## Results for point defects in crystals that contain nitrogen: outward shift of the neighbours and density of states near the Fermi level

The table below lists the outward shift of the neighbours and density of states near the Fermi level of 8 point defects in crystals that contain nitrogen, as they were calculated with PBEsol in Quantum ESPRESSO 7.5.

```
crystal,crystal structure,defect,mean outward shift of neighbours (Å),DOS within 0.4 eV of the Fermi level (states/eV per atom)
Ti3Zn3N,Fd-3m,"Zn vacancy (6-fold site), cell of 27 atoms",-0.137,0.77
WMoN2,P-6m2,"W-on-Mo antisite, cell of 36 atoms",-0.023,0.53
Nb2CN,P-3m1,"N vacancy (site 2 of 2), cell of 47 atoms",0.004,0.44
NbN,WC type,"N vacancy, cell of 35 atoms",0.011,0.24
Hf4CN3,Cmmm,"N vacancy (site 1 of 2), cell of 31 atoms",0.033,0.26
HfTiVN3,P3m1,"Ti vacancy, cell of 23 atoms",0.055,0.39
ZrHfN2,P-6m2,"Zr vacancy, cell of 35 atoms",0.092,0.26
Ga2AsN,P3m1,"Ga vacancy (4-fold site), cell of 35 atoms",0.100,0.15
```

Crystals with a higher density of states near the Fermi level tended to have a smaller outward shift of the neighbours. An exception was found in the Ti vacancy in HfTiVN3 and the N vacancy in NbN. Although the density of states near the Fermi level was higher for the Ti vacancy in HfTiVN3 (0.39 states/eV per atom) than for the N vacancy in NbN (0.24 states/eV per atom), the outward shift of the neighbours of the Ti vacancy in HfTiVN3 was larger: 0.055 Å against 0.011 Å. Among the crystals of the table, the Zn vacancy in Ti3Zn3N had the highest density of states near the Fermi level, at 0.77 states/eV per atom, and the Ga vacancy in Ga2AsN the lowest, at 0.15 states/eV per atom.